For 14 crystals that contain silicon, the density of states near the Fermi level and volume per atom were calculated with PBE using GPAW, and the results are given in the following table. The mean atomic mass was determined from the chemical formula and not from the calculations.

\begin{tabular}{lrrrr}
\hline
crystal & structure & DOS within 0.2 eV of the Fermi level (states/eV per atom) & mean atomic mass (u) & volume per atom (Å³) \\
\hline
TaNbSiC & R3m & 0.67 & 78 & 14.2 \\
WMoSi2Ge2 & P4/mmm & 0.16 & 80 & 14.5 \\
Fe3Si & Pm-3n & 0.78 & 49 & 11.6 \\
HfTaNb2Si4 & Pmmm & 0.45 & 82 & 16.3 \\
NiPtSi2 & Pmc2\_1 & 0.25 & 77 & 13.8 \\
ZrSiO & P4/nmm & 0.19 & 45 & 13.4 \\
WSiO4 & Cmmm & 0.23 & 46 & 9.6 \\
ScNi2Si2 & I4/mmm & 0.70 & 44 & 14.0 \\
MoSi3C4 & P3m1 & 0.17 & 29 & 11.1 \\
Zr3Si2 & P4/mbm & 0.77 & 66 & 18.7 \\
NiPdSi4 & R-3m & 0.34 & 46 & 15.0 \\
ZnCo3Si5 & P3m1 & 0.49 & 43 & 13.3 \\
TaNiSi & half-Heusler & 0.75 & 89 & 15.2 \\
ZrTa3Si4 & Pmm2 & 0.47 & 93 & 16.6 \\
\hline
\end{tabular}

The volume per atom and the mean atomic mass generally rose together: a larger volume per atom mostly went with a higher mean atomic mass. Compared with Fe3Si, ScNi2Si2 had a larger volume per atom, 14.0 Å³ against 11.6 Å³, and yet a lower mean atomic mass, 44 u against 49 u, contrary to the tendency.

Another such case was found for NiPdSi4 and NiPtSi2. Of the two, NiPdSi4 had the larger volume per atom, at 15.0 Å³ compared with 13.8 Å³ for NiPtSi2, but its mean atomic mass was lower, at 46 u against 77 u. Splitting the table gave a mean volume per atom of 16.2 Å³ for the 3 crystals that contain zirconium and of 13.5 Å³ for the others. The volume per atom ranged from 9.6 Å³ for WSiO4 to 18.7 Å³ for Zr3Si2.

The calculations said nothing about whether all of these crystals could be made. Several of them had only been proposed on paper.